## Calculated density and width of the top valence band of crystals of two elements

The following table contains the density and width of the top valence band of 7 crystals of two elements. All values are calculated, using PBE+D3(BJ) in the unnamed code.

| crystal | structure | density (g/cm³) | top valence band width (eV) |
|---|---|---|---|
| SnS2 | P6_3mc | 4.47 | 0.9 |
| MoS2 | 2H-MoS2 type | 5.12 | 1.7 |
| MoS2 | 3R-MoS2 type | 5.15 | 1.9 |
| GeSe | GeS type | 5.35 | 1.5 |
| CrI3 | BiI3 type | 5.50 | 0.7 |
| CdI2 | CdI2 type | 5.72 | 1.2 |
| PbS | Cmcm | 7.79 | 2.1 |

The highest density in the table belongs to PbS, at 7.79 g/cm³. The lowest belongs to SnS2, at 4.47 g/cm³. For these crystals, knowing the density gives little indication of the width of the top valence band.